Here we look at 14 crystals of four elements. For each one, the effective electron mass, formation energy and volume per atom were computed with r2SCAN+rVV10, using the unnamed plane-wave code, and the results are collected in the table.

```json
[
  {"crystal": "Y2ScAlO6", "structure": "P-6m2", "electron mass (mₑ)": 0.88, "formation energy (eV/atom)": -3.74, "volume per atom (Å³)": 12.573},
  {"crystal": "Y2HfSiO7", "structure": "Cm", "electron mass (mₑ)": 0.49, "formation energy (eV/atom)": -3.64, "volume per atom (Å³)": 14.357},
  {"crystal": "CaHfAl2O6", "structure": "R32", "electron mass (mₑ)": 0.82, "formation energy (eV/atom)": -3.41, "volume per atom (Å³)": 9.701},
  {"crystal": "Hf2SiGeO8", "structure": "I-4", "electron mass (mₑ)": 1.48, "formation energy (eV/atom)": -3.17, "volume per atom (Å³)": 9.958},
  {"crystal": "Hf2SiSnO8", "structure": "Cmm2", "electron mass (mₑ)": 0.64, "formation energy (eV/atom)": -3.02, "volume per atom (Å³)": 11.078},
  {"crystal": "Mg4HfSnO8", "structure": "C2/m", "electron mass (mₑ)": 0.37, "formation energy (eV/atom)": -2.92, "volume per atom (Å³)": 11.542},
  {"crystal": "MgMoPb2O6", "structure": "I4/m", "electron mass (mₑ)": 1.01, "formation energy (eV/atom)": -2.04, "volume per atom (Å³)": 12.445},
  {"crystal": "BaCaNCl", "structure": "R3m", "electron mass (mₑ)": 0.64, "formation energy (eV/atom)": -1.74, "volume per atom (Å³)": 22.548},
  {"crystal": "Y7ScIn4N12", "structure": "I4/mmm", "electron mass (mₑ)": 0.13, "formation energy (eV/atom)": -1.35, "volume per atom (Å³)": 13.697},
  {"crystal": "Mg2AlAgS4", "structure": "I-42m", "electron mass (mₑ)": 0.26, "formation energy (eV/atom)": -1.33, "volume per atom (Å³)": 21.744},
  {"crystal": "Zn4CdSe2S3", "structure": "R3m", "electron mass (mₑ)": 0.16, "formation energy (eV/atom)": -0.89, "volume per atom (Å³)": 21.650},
  {"crystal": "ZnSnPbSe4", "structure": "I-4", "electron mass (mₑ)": 0.56, "formation energy (eV/atom)": -0.46, "volume per atom (Å³)": 30.647},
  {"crystal": "Zn2AlAgTe4", "structure": "I-42m", "electron mass (mₑ)": 0.13, "formation energy (eV/atom)": -0.46, "volume per atom (Å³)": 29.164},
  {"crystal": "MgSiAsP", "structure": "I2_12_12_1", "electron mass (mₑ)": 0.34, "formation energy (eV/atom)": -0.46, "volume per atom (Å³)": 21.909}
]
```

In this table, formation energy and effective electron mass tend to pull against each other, with a higher formation energy in most cases pairing with a smaller effective electron mass. MgMoPb2O6 and Y2HfSiO7 run against this tendency. MgMoPb2O6 has the higher formation energy of the two (-2.04 eV/atom and -3.64 eV/atom), while its effective electron mass is larger (1.01 mₑ and 0.49 mₑ). The 7 crystals that contain oxygen have a mean effective electron mass of 0.81 mₑ. For the others the mean is 0.32 mₑ.